**Computed band gaps for crystals of two elements**

Calculations with HSE06, carried out in the unnamed code, provide the band gaps of the 8 crystals of two elements listed in the table below. The crystal structures used in these calculations had previously been relaxed with r2SCAN+rVV10. Whereas the other quantities were calculated, the mean atomic mass is fixed by the chemical formula.

| crystal | structure | band gap (eV) | mean atomic mass (u) |
|---|---|---|---|
| Pt3Te4 | R-3m | 0.0 | 157 |
| PtS2 | P6_3mc | 1.6 | 86 |
| Ti3Te4 | R-3m | 0.0 | 93 |
| Sn3Te4 | R-3m | 0.0 | 124 |
| SnSe2 | CdI2 type | 1.3 | 92 |
| PbS | rock salt | 0.8 | 120 |
| ZrS2 | P6_3mc | 1.8 | 52 |
| SnSe2 | I4/mcm | 0.0 | 92 |

In mean atomic mass, Ti3Te4 and SnSe2 (CdI2 type) are almost equal, at 93 u and 92 u. In band gap, by contrast, they differ distinctly, at 0.0 eV and 1.3 eV. In most cases, a higher mean atomic mass is accompanied by a smaller band gap. Compared with SnSe2 (I4/mcm), PbS has the higher mean atomic mass (120 u against 92 u) and nevertheless the larger band gap (0.8 eV against 0.0 eV), contrary to the tendency. The 3 crystals that contain sulfur have a mean band gap of 1.4 eV, against 0.3 eV for the remaining crystals.